## Results for crystals that contain sulfur: band gap and maximum atomic spin moment

What follows is a table of 11 crystals that contain sulfur together with their band gap and maximum atomic spin moment, each value calculated with mBJ in VASP. These calculations start from structures relaxed in a preceding step with PBEsol.

<table>
<tr><th>crystal</th><th>band gap (eV)</th><th>max. spin moment of an atom (μB)</th></tr>
<tr><td>LiFeS2O8 (C2/m)</td><td>2.4</td><td>4.24</td></tr>
<tr><td>MnZnS2 (Cm)</td><td>2.0</td><td>4.25</td></tr>
<tr><td>LiCrS2 (C2/m)</td><td>1.7</td><td>2.70</td></tr>
<tr><td>KCrAs2S7 (C2)</td><td>1.6</td><td>2.69</td></tr>
<tr><td>MnHgS2 (Cm)</td><td>1.6</td><td>4.30</td></tr>
<tr><td>Mn2SeS (C2/m)</td><td>1.2</td><td>4.24</td></tr>
<tr><td>Mn2SO (P2_1/m)</td><td>1.2</td><td>4.28</td></tr>
<tr><td>CoCu2SnS4 (Fmm2)</td><td>0.4</td><td>2.38</td></tr>
<tr><td>HfVS4 (Pc)</td><td>0.4</td><td>1.05</td></tr>
<tr><td>ZrHfV2S8 (P1)</td><td>0.4</td><td>1.05</td></tr>
<tr><td>ZrVS4 (Pc)</td><td>0.4</td><td>1.04</td></tr>
</table>

The largest maximum atomic spin moment in this set belongs to MnHgS2 (4.30 μB), and the smallest maximum atomic spin moment belongs to ZrVS4 (1.04 μB). Across the table, crystals with a larger maximum atomic spin moment mostly have a larger band gap as well, although the link is not strict. Not every pair fits the tendency. The maximum atomic spin moment of MnHgS2 (4.30 μB) is larger than that of LiFeS2O8 (4.24 μB), but the band gap of MnHgS2, 1.6 eV, is smaller than the 2.4 eV found for LiFeS2O8. The comparison of Mn2SO with LiCrS2 gives another exception. Although the maximum atomic spin moment of Mn2SO is larger at 4.28 μB, against 2.70 μB for LiCrS2, its band gap of 1.2 eV is smaller than the 1.7 eV found for LiCrS2. A mean maximum atomic spin moment of 1.05 μB is found for the 3 crystals that contain vanadium, and one of 3.64 μB for the remaining crystals. For LiFeS2O8 and Mn2SO, the maximum atomic spin moment is almost equal, at 4.24 μB and 4.28 μB, whereas the band gap is clearly different, at 2.4 eV and 1.2 eV.